# Results for elemental crystals: volume per atom and density

We calculated the volume per atom and density of 8 elemental crystals with MS2. The runs were done in VASP. The table below collects the results.

| crystal | volume per atom (Å³) | density (g/cm³) |
|---|---|---|
| C (diamond) | 5.611 | 3.55 |
| Pb (I4_1/amd) | 30.745 | 11.19 |
| Sn (I4_1/amd) | 26.631 | 7.40 |
| Bi (bcc) | 29.782 | 11.65 |
| Au (I4/mmm) | 17.041 | 19.19 |
| Ag (R-3m) | 16.857 | 10.63 |
| Sn (diamond) | 34.696 | 5.68 |
| Si (diamond) | 19.986 | 2.33 |

No systematic dependence of the volume per atom on the density appears in these data. Mean atomic mass in u, divided by volume per atom in Å³ and multiplied by 1.6605, gives the density in g/cm³. Among these crystals, the volume per atom is largest for Sn (diamond) (34.696 Å³). It is smallest for C (5.611 Å³).